Crystals of space group R-3 that contain tellurium: band gaps

The band gaps of 9 crystals of space group R-3 that contain tellurium were calculated with r2SCAN in VASP 6.6.1 and are listed below. The geometries used here come from a relaxation with PBEsol. The column of mean atomic mass is derived from the formula alone.

| crystal | band gap (eV) | mean atomic mass (u) |
|---|---|---|
| Ag6TeO6 | 0.380 | 67.0 |
| Bi2TeO6 | 3.136 | 71.3 |
| Y2TeO6 | 3.626 | 44.6 |
| In6TeO12 | 1.785 | 53.1 |
| Mo6SbTe8 | 0.000 | 114.6 |
| WTeO6 | 2.346 | 50.9 |
| AsTe3H | 0.000 | 91.7 |
| Mn3RuTe8 | 0.000 | 107.2 |
| La2TeO6 | 4.319 | 55.7 |

The 6 crystals that contain oxygen have a mean band gap of 2.599 eV, the others one of 0.000 eV. Mean atomic mass and band gap mostly run opposite: a higher mean atomic mass usually means a smaller band gap. This does not hold for Bi2TeO6 and In6TeO12. The mean atomic mass of Bi2TeO6, 71.3 u, exceeds the 53.1 u of In6TeO12, but the band gap of Bi2TeO6 is larger: 3.136 eV against 1.785 eV.